# Maximum atomic spin moment and maximum gap near the Fermi level for point defects in crystals that contain nitrogen

Each of the 7 point defects in crystals that contain nitrogen below appears with its maximum atomic spin moment and maximum gap near the Fermi level, computed with LDA in SIESTA 5.4.2. All calculations use structures relaxed beforehand with PBE.

\begin{tabular}{lrrrr}
\hline
crystal & crystal structure & defect & max. spin moment of an atom (μB) & max. gap near the Fermi level (eV) \\
\hline
Si5GeN8 & I-4 & In-doped, cell of 28 atoms & 0.110 & 2.5 \\
ScAlGa2N4 & P-42m & Ga interstitial, cell of 33 atoms & 0.151 & 0.8 \\
Ge3N4 & P31c & C-doped, cell of 28 atoms & 0.569 & 0.7 \\
Ca2NCl & P-3m1 & C-doped, cell of 36 atoms & 0.578 & 1.4 \\
Ga3InN4 & P6\_3mc & In vacancy, cell of 31 atoms & 0.706 & 0.3 \\
GeSn2N4 & Pm & C-doped, cell of 28 atoms & 0.747 & 0.2 \\
NiN2O6 & Pa-3 & Si-doped, cell of 36 atoms & 1.523 & 0.5 \\
\hline
\end{tabular}

On the whole, the maximum atomic spin moment runs against the maximum gap near the Fermi level, with a larger maximum gap near the Fermi level usually accompanied by a smaller maximum atomic spin moment. One case against the tendency: C-doped Ca2NCl, with a larger maximum gap near the Fermi level than the Ga interstitial in ScAlGa2N4 (1.4 eV against 0.8 eV), has a maximum atomic spin moment of 0.578 μB, which is larger than the 0.151 μB of the Ga interstitial in ScAlGa2N4.